The table we put together listed the Fermi velocity and density of states near the Fermi level of 9 crystals of two elements, all calculated with PBEsol in CP2K 2026.2. All the crystal structures had been relaxed beforehand with r2SCAN, and those were the structures the calculations used.

```
crystal,structure,mean Fermi velocity (×10⁵ m/s),DOS within 0.2 eV of the Fermi level (states/eV per atom)
FeNi,CsCl type,2.6,1.554
LiAu3,I4/mmm,10.9,0.224
CoB,Cmcm,3.2,0.359
NiRu,R-3m,3.6,1.350
Sc2C,CdI2 type,2.1,0.901
RhGe,zinc blende,8.4,0.390
MnFe,CsCl type,3.1,1.176
Al3Mo,P4/mmm,5.6,0.549
PtB,Cmcm,5.6,0.356
```

Looking down the density of states near the Fermi level column, FeNi came out on top with 1.554 states/eV per atom, while LiAu3 was at the other end with 0.224 states/eV per atom. As a tendency rather than a strict rule, the crystals with the higher densities of states near the Fermi level had the lower Fermi velocities. Take NiRu and Sc2C. NiRu had a higher density of states near the Fermi level (1.350 states/eV per atom vs. 0.901 states/eV per atom) but a higher Fermi velocity (3.6 ×10⁵ m/s vs. 2.1 ×10⁵ m/s), which went against the trend. Likewise, when we put Al3Mo next to CoB, Al3Mo had the higher density of states near the Fermi level at 0.549 states/eV per atom compared with 0.359 states/eV per atom, but for Fermi velocity it was the other way round from what the trend suggested, with 5.6 ×10⁵ m/s for Al3Mo being higher than 3.2 ×10⁵ m/s for CoB.